The table below lists the density, electronic permittivity, minimum direct gap and minimum optical phonon frequency of 6 crystals of space group F-43m, all calculated with PBEsol in VASP 6.6.1.

```
crystal,density (g/cm³),electronic relative permittivity,minimum direct gap (eV),min. optical phonon at Γ (cm⁻¹)
SiGe6O8,4.1,4.7,2.5,-123.5
SiGeO4,2.4,2.2,4.3,-125.7
BaTaSbO6,7.1,4.7,2.6,127.3
NaTlGeF6,4.8,2.3,5.2,65.9
CsLiMoO4,3.3,2.6,4.6,-82.0
Si5SnN8,4.8,5.7,3.4,220.8
```

Of all the crystals in the table, BaTaSbO6 has the highest density at 7.1 g/cm³, while SiGeO4 has the lowest density at 2.4 g/cm³. A higher minimum optical phonon frequency mostly goes with a higher density here, although the trend is not strict. Not all crystals follow this pattern. The minimum optical phonon frequency is higher for CsLiMoO4 (-82.0 cm⁻¹) than for SiGe6O8 (-123.5 cm⁻¹), whereas the density of CsLiMoO4 (3.3 g/cm³) is lower than that of SiGe6O8 (4.1 g/cm³).

If you see a negative frequency in this phonon table, read it as an imaginary frequency. It means the structure cannot stay stable in this form.